Below you'll find 15 bismuth-doped crystals with their substitution energy and distance to the site's neighbours. These are calculated values. The method was PBEsol, run in VASP.

| crystal | crystal structure | defect | substitution energy (eV) | mean distance to neighbours (Å) |
|---|---|---|---|---|
| SnPbTe2 | R-3m | Bi-doped, cell of 28 atoms | 1.15 | 3.148 |
| NbSeS | – | Bi-doped, sheet, cell of 36 atoms | 1.32 | 3.053 |
| SnPbTeS | R3m | Bi-doped, cell of 28 atoms | 0.73 | 3.009 |
| Cd5TeSe4 | Imm2 | Bi-doped, cell of 30 atoms | 1.89 | 2.893 |
| InSb | zinc blende | Bi-doped, cell of 32 atoms | 0.28 | 2.888 |
| Ti2NbAs2C | P3m1 | Bi-doped, cell of 24 atoms | 3.46 | 2.883 |
| Cd2Hg4Te3S3 | P3m1 | Bi-doped, cell of 36 atoms | 1.86 | 2.811 |
| SnSeS | Imma | Bi-doped, cell of 24 atoms | 1.03 | 2.770 |
| BaPtSb | P-6m2 | Bi-doped, cell of 24 atoms | 0.61 | 2.719 |
| Zn6TeSeS4 | P3m1 | Bi-doped, cell of 48 atoms | 1.45 | 2.614 |
| MgO2 | Pa-3 | Bi-doped, cell of 48 atoms | 4.86 | 2.344 |
| ZrHfO4 | Cmmm | Bi-doped, cell of 24 atoms | 7.87 | 2.214 |
| GeSn3O8 | Pmmm | Bi-doped, cell of 24 atoms | 2.86 | 2.170 |
| Si3Sn3N8 | P-6 | Bi-doped, cell of 28 atoms | 5.93 | 2.164 |
| SiC | P6_3mc | Bi-doped, cell of 32 atoms | 6.51 | 2.151 |

Substitution energy and distance to the site's neighbours mostly move in opposite directions. Where the substitution energy is higher, the distance to the site's neighbours is usually smaller. Against this, Bi-doped Cd5TeSe4 has a higher substitution energy than Bi-doped BaPtSb (1.89 eV against 0.61 eV). Its distance to the site's neighbours, 2.893 Å, is larger than that of Bi-doped BaPtSb, 2.719 Å.

The 3 crystals that contain oxygen have a mean distance to the site's neighbours of 2.243 Å. The others average 2.759 Å. The distance to the site's neighbours ranges from 2.151 Å for Bi-doped SiC to 3.148 Å for Bi-doped SnPbTe2.

All defects here are neutral, and the energies assume atoms are exchanged with the pure elements.